Crystals of space group Amm2 that contain gallium compared by mean nearest-neighbour distance and density

We calculated the mean nearest-neighbour distance and density of 10 crystals of space group Amm2 that contain gallium with PBE, running the calculations in GPAW. The table gathers the results.

```
crystal,mean nearest-neighbour distance (Å),density (g/cm³)
Ga2In6Te7S,2.861,5.8
AlGa2BN4,1.762,4.8
AlGa3AsP3,2.410,3.8
Zr3Ta3Ga4,2.653,9.9
Ga4In4TeSe6S,2.634,5.3
Ga3InSb4,2.710,5.4
Ga3InAs4,2.519,5.1
GaInTeSe,2.713,5.6
CaZrGa2Pb2,2.942,7.5
Ga3AlN4,1.948,5.1
```

Sort the rows by mean nearest-neighbour distance and the density mostly climbs along with it, so a larger mean nearest-neighbour distance usually means a higher density. Ga2In6Te7S and Zr3Ta3Ga4 run against this tendency. Ga2In6Te7S has the larger mean nearest-neighbour distance of the two (2.861 Å and 2.653 Å), while its density is lower (5.8 g/cm³ and 9.9 g/cm³). A close match in mean nearest-neighbour distance does not mean a close match in density. With 2.653 Å and 2.634 Å, Zr3Ta3Ga4 and Ga4In4TeSe6S are nearly equal in mean nearest-neighbour distance, yet their density is 9.9 g/cm³ and 5.3 g/cm³.